Table of effective hole mass and minimum optical phonon frequency for crystals that contain selenium

This table lists the effective hole mass and minimum optical phonon frequency of 7 crystals that contain selenium, as calculated with GFN1-xTB in tblite 0.8.0.

```
crystal    structure  hole mass (mₑ)  min. optical phonon at Γ (cm⁻¹)
WSe2        P6_3/mmc           0.770                            23.63
W2Mo2SeS7       P3m1           0.796                            14.52
WSeS          P6_3mc           0.697                            23.44
WMoSe4         P-6m2           0.675                            20.22
W2Mo2SeS7         Cm           0.769                            23.12
WMoSe4          Pmmn           1.091                            20.85
WMoSe3S           Cm           0.936                            91.86
```

In these data, effective hole mass and minimum optical phonon frequency do not appear to be related in any clear way. With 91.86 cm⁻¹, WMoSe3S has the highest minimum optical phonon frequency listed, while W2Mo2SeS7 (P3m1) has the lowest at 14.52 cm⁻¹. It remains open from these calculations whether each crystal can be made. Several of them exist only on paper.